## Formation energy, density of states near the Fermi level and density across crystals of space group P4/mmm

r2SCAN calculations in VASP 6.6.1 gave the formation energy, density of states near the Fermi level and density listed here for 8 crystals of space group P4/mmm. The mean atomic mass follows from the formula alone and was not calculated.

```
crystal     formation energy (eV/atom)  mean atomic mass (u)  DOS within 0.2 eV of the Fermi level (states/eV per atom)  density (g/cm³)
Ta3As5                           0.068                 114.7                                                      0.684            11.19
TiRu2Mo                         -0.311                  86.5                                                      0.700             9.86
Ti3Pd5                          -0.645                  84.5                                                      0.618             9.10
PtPb3TeSe3                      -0.285                 147.6                                                      0.330             8.99
NbAlCu2                         -0.143                  61.7                                                      0.588             7.43
Ba2NbSnO6                       -2.781                  58.2                                                      0.375             6.78
Al4Ni3Pd                        -0.739                  48.8                                                      0.375             6.56
Ca2TaFeO6                       -2.851                  41.3                                                      0.121             5.60
```

In most cases, a crystal with a higher density also has a higher mean atomic mass. TiRu2Mo and PtPb3TeSe3 are an exception. With 9.86 g/cm³ against 8.99 g/cm³, TiRu2Mo has the higher density, yet its mean atomic mass of 86.5 u is lower than the 147.6 u of PtPb3TeSe3. The lower density of PtPb3TeSe3 comes from its larger volume per atom: 27.3 Å³, against 14.6 Å³ for TiRu2Mo. This outweighs its heavier atoms. Of all entries, Ta3As5 has the highest density (11.19 g/cm³) and Ca2TaFeO6 the lowest density (5.60 g/cm³). Similar density does not mean similar mean atomic mass: Ti3Pd5 and PtPb3TeSe3 have 9.10 g/cm³ and 8.99 g/cm³, but 84.5 u and 147.6 u.

Calculations of this kind do not show whether all of these crystals can be made, and some exist only on paper.